Maximum shift of a host atom and outward shift of the neighbours calculated for point defects in crystals that contain silicon

Here the maximum shift of a host atom and outward shift of the neighbours of 15 point defects in crystals that contain silicon are shown. Each value was calculated in VASP, with PBEsol as the method.

| crystal | crystal structure | defect | max. shift of a host atom (Å) | mean outward shift of neighbours (Å) |
|---|---|---|---|---|
| SiGeSn2O8 | C2/m | Si-on-Sn antisite, cell of 36 atoms | 0.2 | −0.193 |
| Si5Sn | Fmm2 | Si-on-Sn antisite (site 2 of 2), cell of 36 atoms | 0.2 | −0.180 |
| SiGe2Sn | P3m1 | Ge-on-Sn antisite (site 2 of 3), cell of 36 atoms | 0.2 | −0.143 |
| SiGe5Sn2 | R3m | Ge-on-Sn antisite (next to 4 Ge), cell of 32 atoms | 0.1 | −0.118 |
| Si5GeN8 | I-4 | N vacancy (next to 1 Ge and 2 Si), cell of 27 atoms | 0.3 | −0.092 |
| TiSiC2 | P3m1 | C vacancy (next to 3 Si and 1 Ti), cell of 35 atoms | 0.4 | −0.055 |
| SiGe7Sn4 | P3m1 | Si-on-Ge antisite (site 7 of 7), cell of 36 atoms | 0.0 | −0.036 |
| ZrTiSi2 | P2_1/m | Si vacancy (next to 2 Si, 3 Ti and 4 Zr), cell of 31 atoms | 0.1 | −0.019 |
| CaMnSi | P4/nmm | Ca vacancy, cell of 23 atoms | 0.2 | −0.018 |
| Pt2SiGe | Pmma | Si-on-Pt antisite (next to 2 Ge and 4 Si), cell of 32 atoms | 0.2 | −0.013 |
| SiGeC | P3m1 | Si vacancy (3-fold site), cell of 23 atoms | 1.9 | 0.021 |
| NiSi2 | I4/mmm | Si vacancy, −0.75% biaxial strain in the (001) plane, cell of 23 atoms | 0.1 | 0.049 |
| MgZnSiO4 | Imma | Mg vacancy, cell of 27 atoms | 0.2 | 0.090 |
| CoNiSi4 | R-3m | Si-on-Co antisite, cell of 24 atoms | 0.1 | 0.112 |
| ZnSiO3 | C2/m | Si vacancy, cell of 29 atoms | 0.6 | 0.166 |

In this table, maximum shift of a host atom and outward shift of the neighbours are not related in any clear way. The table can be split into the 5 crystals that contain tin and the rest. The mean outward shift of the neighbours is −0.134 Å for the first group and 0.024 Å for the second.